## Band gap and maximum zone-centre phonon frequency without LO shift for a set of crystals that contain antimony

We have now completed revPBE calculations in GPAW 26.7.0 for 7 crystals that contain antimony, and the table below gives the resulting band gap and maximum zone-centre phonon frequency without LO shift for each of them.

```
crystal,band gap (eV),"max. phonon at Γ, no LO shift (cm⁻¹)"
CsHgSb (P6_3/mmc),0.000,101.48
InSb (zinc blende),0.000,162.24
AlBiSb2 (P-4m2),0.000,269.08
InAlSb2 (P-4m2),0.265,296.48
AlSb (zinc blende),1.244,301.26
Al2SbAs (P3m1),0.289,339.99
BSb (zinc blende),0.789,577.62
```

On the whole, crystals with a larger band gap also tend to have a higher maximum zone-centre phonon frequency without LO shift, although the trend is not without exceptions. The comparison between AlSb and Al2SbAs runs the other way. Although the band gap of AlSb is larger, at 1.244 eV against 0.289 eV, its maximum zone-centre phonon frequency without LO shift is lower, at 301.26 cm⁻¹ against 339.99 cm⁻¹.